Point defects in crystals that contain nitrogen: change in volume per atom and distance to the site's neighbours

The following table gathers 8 point defects in crystals that contain nitrogen. For each of them, the change in volume per atom and distance to the site's neighbours were obtained by calculation with PET-OMat-S+D3(BJ) in UPET 0.3.1.

| crystal | crystal structure | defect | change in volume (%) | mean distance to neighbours (Å) |
|---|---|---|---|---|
| SiGeN2O | Cc | 25% Ga | 3.53 | 1.8783 |
| Mg2PN3 | Cmc2_1 | 6.25% Sb | 2.24 | 2.3378 |
| Li2PNO2 | Cmc2_1 | 25% C | 2.01 | 1.7163 |
| ZnGeN2 | R3m | Ag-doped, cell of 28 atoms | 1.67 | 2.1767 |
| Ge3N4 | P6_3/m | 16.7% Al | 0.85 | 1.8522 |
| Sc4InN5 | Immm | 25% Hf | 0.21 | 2.2306 |
| Si5GeN8 | R-3m | O-doped, cell of 28 atoms | -0.01 | 1.9679 |
| Al2PN | P3m1 | Si-doped, −2% biaxial strain in the (0001) plane, cell of 36 atoms | -0.56 | 1.8083 |

Of all the crystals in the table, SiGeN2O with 25% Ga has the largest change in volume per atom, 3.53 %, and Si-doped Al2PN the smallest, -0.56 %. Between the distance to the site's neighbours and the change in volume per atom no clear relation can be seen in this table.